For 19 films that contain oxygen, GPAW 26.7.0 calculations at the HSE06@PBE level give the electron affinity, ionisation energy and minimum direct gap shown below. The geometries come from an earlier relaxation with LDA.

\begin{tabular}{lrrrrr}
\hline
crystal & crystal structure & film & electron affinity (eV) & ionisation energy (eV) & minimum direct gap (eV) \\
\hline
SiO2(100) & P4\_12\_12 & 4.9 Å & 2.179 & 9.91 & 7.78 \\
GeO2(101) & rutile & 9.6 Å & 5.934 & 8.86 & 2.93 \\
In2Si2O7(110) & C2/m & 15.4 Å & 4.233 & 8.65 & 4.62 \\
AlGaO3(11-20) & R3c & 9.7 Å & 4.242 & 8.37 & 4.12 \\
Al2O3(100) & C2/m & 5.7 Å & 2.085 & 8.33 & 6.29 \\
CaHfO2F2(11-20) & R3m & 5.5 Å & 2.093 & 8.22 & 6.19 \\
SiGeN2O(100) & P2\_1 & 14.3 Å & 3.018 & 7.73 & 4.84 \\
GaInO3(10-10) & P6\_3/mmc & 5.7 Å & 4.517 & 7.58 & 3.06 \\
NaCNO(11-20) & R3m & 3.5 Å & 1.350 & 7.58 & 6.35 \\
YClO(101) & P4/nmm & 9.9 Å & 1.701 & 7.57 & 5.89 \\
In2O3(0001) & R-3c & 9.6 Å & 4.563 & 7.55 & 2.99 \\
MgZn3O4(11-20) & P3m1 & 6.4 Å & 3.676 & 7.30 & 3.63 \\
LiGaO2(11-20) & R-3m & 7.2 Å & 2.841 & 7.07 & 4.26 \\
ZrO2(100) & P4\_2/nmc & 7.1 Å & 1.595 & 6.89 & 5.34 \\
MgO(001) & rock salt & 6.2 Å & 1.369 & 6.48 & 5.11 \\
Ag2O(111) & Pn-3m & 10.7 Å & 4.455 & 5.88 & 1.43 \\
MgZnO2(110) & P4/mmm & 8.4 Å & 2.646 & 5.79 & 4.50 \\
Na4Br2O(001) & I4/mmm & 7.3 Å & 1.698 & 5.47 & 3.77 \\
Ba2SnO4(001) & I4/mmm & 19.8 Å & 0.904 & 5.01 & 4.19 \\
\hline
\end{tabular}

By and large, the crystals with the larger electron affinity are those with the smaller minimum direct gap. Compare SiO2(100) with Ba2SnO4(001). With 2.179 eV, SiO2(100) has the larger electron affinity (against 0.904 eV), yet its minimum direct gap of 7.78 eV is larger than the 4.19 eV of Ba2SnO4(001). The minimum direct gap is largest for SiO2(100), at 7.78 eV, and smallest for Ag2O(111), at 1.43 eV.